### Table of maximum zone-centre phonon frequency without LO shift and density for crystals of space group Pmmm

Here we collect 17 crystals of space group Pmmm and list their maximum zone-centre phonon frequency without LO shift and density. All values were calculated with SevenNet-0, using SevenNet.

```
crystal     max. phonon at Γ, no LO shift (cm⁻¹)  density (g/cm³)
NiPdPtRu                                     201            13.67
CoNi2Pt                                      261            12.70
FeCoNiPd                                     224             9.47
MnInNiRh                                     221             9.19
Fe2Ni5Pd                                     264             9.14
MnGaNiRh                                     217             8.90
FeCoNi2                                      270             8.77
MnFe2CoNi4                                   274             8.45
Hg3Pb3Te5S                                   108             8.38
TaNbO4                                       608             7.71
HfSiSn2O8                                    838             6.88
AlCoRh                                       396             6.48
HfSi2GeO8                                    925             6.23
SrCaZrRuO6                                   771             5.11
NaZnHBr2                                    1665             4.06
HfSi2SnS8                                    437             4.02
NaZnHCl2                                    1797             3.00
```

Compare maximum zone-centre phonon frequency without LO shift and density and you find that the higher the maximum zone-centre phonon frequency without LO shift, the lower the density, in most but not all cases. A counterexample is CoNi2Pt, which has a higher maximum zone-centre phonon frequency without LO shift than Hg3Pb3Te5S (261 cm⁻¹ against 108 cm⁻¹) and still a density that is higher (12.70 g/cm³ against 8.38 g/cm³).